### Crystals that contain carbon: mean nearest-neighbour distance and minimum direct gap

The numbers below are calculated, not measured. They give mean nearest-neighbour distance and minimum direct gap for 7 crystals that contain carbon, from r2SCAN+D3(BJ) runs in VASP. The mean atomic mass is not a result of the runs. It comes from the formula.

```
crystal  structure  mean nearest-neighbour distance (Å)  minimum direct gap (eV)  mean atomic mass (u)
GeSiC2      P6_3mc                                1.900                    4.067                  31.2
H4SeCN2   P2_12_12                                1.161                    3.414                  15.4
AgC2N3        Cmcm                                1.334                    3.360                  29.0
Al4C3         R-3m                                1.955                    2.381                  20.6
TeH4CN2   P2_12_12                                1.190                    2.337                  21.5
TaBiC2      P6_3mc                                2.118                    1.664                 103.5
SiPbC2      P6_3mc                                1.966                    0.879                  64.8
```

The largest mean nearest-neighbour distance in the table belongs to TaBiC2 (2.118 Å). The smallest belongs to H4SeCN2 (1.161 Å). Crystals with a larger mean nearest-neighbour distance mostly have a higher mean atomic mass as well. It's a tendency, not a rule. Al4C3 and AgC2N3 go against this. Al4C3 has the larger mean nearest-neighbour distance of the two (1.955 Å against 1.334 Å), but its mean atomic mass is lower: 20.6 u against 29.0 u.